## Exercise: net spin moments per atom for a set of crystals that contain oxygen

For this exercise, the net spin moments per atom of 11 crystals that contain oxygen were calculated with HSEsol, using the unnamed code, and collected in the table below. The structures used here had first been relaxed with a different method, PBE. Only the mean atomic mass was independent of the calculations, being fixed by the formula of each crystal.

```
crystal     structure  mean atomic mass (u)  net moment per atom (μB)
VSeO5            Pnma                    30                      0.14
TiNbO4          I-4m2                    34                      0.15
HfTiTaNbO8        P-1                    52                      0.17
TiTaO4         P2_1/c                    49                      0.17
VO2          fluorite                    28                      0.33
VO2          P4_2/mnm                    28                      0.33
Fe2O3            R-3c                    32                      0.40
SrRuO3           Imma                    47                      0.40
ScMnO3           R-3c                    30                      0.80
SrEuO2           P2/m                    68                      1.75
FeO         rock salt                    36                      2.00
```

Sorting the crystals by mean atomic mass left their net spin moment per atom values in no recognisable order. In this set, the net spin moment per atom ranged from 0.14 μB for VSeO5 to 2.00 μB for FeO.